### Computed values of formation energy, mean nearest-neighbour distance and density of states near the Fermi level across crystals that contain nitrogen

The following table contains 8 crystals that contain nitrogen. For each, the formation energy, mean nearest-neighbour distance and density of states near the Fermi level were computed with PBE in ABINIT.

| crystal | structure | formation energy (eV/atom) | mean nearest-neighbour distance (Å) | DOS within 0.2 eV of the Fermi level (states/eV per atom) |
|---|---|---|---|---|
| ZrHf2CN2 | P3m1 | −1.5082 | 2.27 | 0.28 |
| Zr2HfCN2 | P3m1 | −1.5076 | 2.29 | 0.29 |
| Ti2HgN2 | P4mm | −0.8477 | 2.10 | 0.52 |
| Ti2CdN2 | P4mm | −0.8448 | 2.06 | 0.52 |
| WN | NiAs type | −0.1911 | 2.19 | 0.41 |
| WN | WC type | −0.0869 | 2.20 | 0.52 |
| CdCo3N | Pm-3m | 0.0473 | 2.08 | 0.93 |
| TaRu3N4 | P-3m1 | 0.3314 | 2.09 | 0.78 |

Of the crystals in the table, Zr2HfCN2 has the largest mean nearest-neighbour distance at 2.29 Å, and Ti2CdN2 the smallest at 2.06 Å. Across the table, the mean nearest-neighbour distance tends to decrease as the density of states near the Fermi level increases, though not in every case. The tendency does not hold for TaRu3N4 and Ti2CdN2: with 0.78 states/eV per atom the density of states near the Fermi level of TaRu3N4 is higher than the 0.52 states/eV per atom of Ti2CdN2, while the mean nearest-neighbour distance of TaRu3N4, 2.09 Å, is larger than that of Ti2CdN2, 2.06 Å.